# Computed band gap and effective hole mass of selected crystals that contain tellurium

Calculations were carried out with GPAW 26.7.0 at the LDA level for 6 crystals that contain tellurium. The band gap and effective hole mass obtained are listed below. The calculations were based on structures relaxed in advance with HSE06+D3. The mean atomic mass was determined from the formula of each crystal, not from the calculations.

```
crystal          band gap (eV)  hole mass (mₑ)  mean atomic mass (u)
Al3GaTe10 (P1)            0.70           0.540                   102
Bi4TeSe3S2 (Cm)           0.32           0.303                   126
Te2C (rutile)             1.30           0.745                    89
AlGa3Te10 (P1)            0.54           0.499                   108
SiBiTe3 (R-3)             0.70           0.672                   124
Bi2TeSeS (C2/m)           0.31           0.219                   131
```

Of all entries, Te2C has the largest effective hole mass and Bi2TeSeS the smallest, with 0.745 mₑ and 0.219 mₑ respectively. Crystals with a larger band gap tend to have a larger effective hole mass as well. Averaged over the 3 crystals that contain bismuth, the effective hole mass is 0.398 mₑ. For the remaining crystals, the average is 0.595 mₑ.